### Table of densities of states near the Fermi level for crystals of space group P2/m

For 11 crystals of space group P2/m, we worked out the densities of states near the Fermi level. The method was rev-vdW-DF2, and the program was VASP. The table shows the values. The crystal structures were relaxed with PBEsol before these calculations. The column with the mean atomic mass needs no calculation. The formula is enough to find it.

```
crystal      mean atomic mass (u)  DOS within 0.2 eV of the Fermi level (states/eV per atom)
Nb2VRe                     105.74                                                       0.74
Ti2TaNbW4                  138.12                                                       1.16
VPtTe4                     126.07                                                       0.58
Cr3MoAs4                    68.95                                                       0.74
Co8PdRu                     67.90                                                       1.31
Co2Cu                       60.47                                                       1.14
TiTa2VC4                    63.59                                                       0.40
TaNbRu2                    119.00                                                       0.55
ZnCoPt2O4                   72.31                                                       0.58
Cr3RuAs4                    69.59                                                       0.64
Al5Ni2CuRu2                 51.80                                                       0.35
```

Co8PdRu has the highest density of states near the Fermi level in the table, at 1.31 states/eV per atom. Al5Ni2CuRu2 has the lowest density of states near the Fermi level, at 0.35 states/eV per atom. We see no clear link between the mean atomic mass and the density of states near the Fermi level here. The mean atomic mass of Cr3MoAs4 (68.95 u) is close to that of Co8PdRu (67.90 u). The density of states near the Fermi level is not close, though. It is 0.74 states/eV per atom for Cr3MoAs4 and 1.31 states/eV per atom for Co8PdRu.